Band gap, maximum zone-centre phonon frequency without LO shift and minimum optical phonon frequency, calculated with PBE in GPAW, for 8 crystals that contain fluorine. Values are below.

```json
[
  {"crystal": "BaCa2F6 (Immm)", "band gap (eV)": 6.743, "max. phonon at Γ, no LO shift (cm⁻¹)": 353.51, "min. optical phonon at Γ (cm⁻¹)": 105.7},
  {"crystal": "CaPbF4 (R-3m)", "band gap (eV)": 4.596, "max. phonon at Γ, no LO shift (cm⁻¹)": 306.90, "min. optical phonon at Γ (cm⁻¹)": 80.3},
  {"crystal": "BaSrF4 (R-3m)", "band gap (eV)": 6.508, "max. phonon at Γ, no LO shift (cm⁻¹)": 287.59, "min. optical phonon at Γ (cm⁻¹)": 76.1},
  {"crystal": "MgCuF3 (P2/m)", "band gap (eV)": 1.678, "max. phonon at Γ, no LO shift (cm⁻¹)": 584.40, "min. optical phonon at Γ (cm⁻¹)": 75.9},
  {"crystal": "CsNaF2 (R-3m)", "band gap (eV)": 5.478, "max. phonon at Γ, no LO shift (cm⁻¹)": 253.58, "min. optical phonon at Γ (cm⁻¹)": 67.0},
  {"crystal": "Cs2BrF (R-3m)", "band gap (eV)": 4.315, "max. phonon at Γ, no LO shift (cm⁻¹)": 140.55, "min. optical phonon at Γ (cm⁻¹)": 40.7},
  {"crystal": "SrCuF3 (P2/m)", "band gap (eV)": 2.363, "max. phonon at Γ, no LO shift (cm⁻¹)": 546.97, "min. optical phonon at Γ (cm⁻¹)": 40.1},
  {"crystal": "Na2YTe2F (Cmmm)", "band gap (eV)": 0.951, "max. phonon at Γ, no LO shift (cm⁻¹)": 286.34, "min. optical phonon at Γ (cm⁻¹)": 31.4}
]
```

BaCa2F6 has the largest band gap in the table, 6.743 eV. Na2YTe2F has the smallest, 0.951 eV. Trend: higher minimum optical phonon frequency, larger band gap. It holds for most rows, not all.

Not all pairs follow. For MgCuF3, minimum optical phonon frequency is 75.9 cm⁻¹ and band gap is 1.678 eV. For Cs2BrF, minimum optical phonon frequency is 40.7 cm⁻¹ and band gap is 4.315 eV. So the higher minimum optical phonon frequency comes with the smaller band gap here. Similar minimum optical phonon frequency, different band gap: BaSrF4 (76.1 cm⁻¹, 6.508 eV) and MgCuF3 (75.9 cm⁻¹, 1.678 eV).